Crystals that contain tellurium, band gaps

Below are band gaps of 11 crystals that contain tellurium, calculated with GLLB-SC using GPAW. All structures had been relaxed with HSE06 before these runs. The mean atomic mass is not a computed result, it follows from the formula.

```
crystal,structure,band gap (eV),mean atomic mass (u)
HgTe,P3_221,1.37,164
Ga2Te5,I4/m,1.71,111
Mg3HgTe4,P-43m,2.13,98
ZnTe,P6_3mc,1.87,96
ZnTe,P6_422,0.74,96
Ga2Te2Se,Cc,2.21,95
Mg3CdTe4,P-43m,3.21,87
Mg3ZnTe4,P-43m,3.14,81
Mg3BeTe4,P-43m,4.23,74
Zn3TeS2,Cmc2_1,2.93,65
Mg4Te3S,Cm,3.90,64
```

Mg3BeTe4 tops the table in band gap with 4.23 eV, while ZnTe (P6_422) sits at the bottom with 0.74 eV. Crystals with a larger band gap mostly have a lower mean atomic mass. Ga2Te5 breaks the pattern relative to ZnTe (P6_422), with a larger band gap (1.71 eV vs 0.74 eV) but a higher mean atomic mass (111 u vs 96 u). Split the table: the 5 crystals that contain magnesium average 3.32 eV in band gap, the others 1.81 eV. In the series Mg3ZnTe4 3.14 eV, Mg3CdTe4 3.21 eV, Mg3HgTe4 2.13 eV, the band gap neither rises nor falls all the way.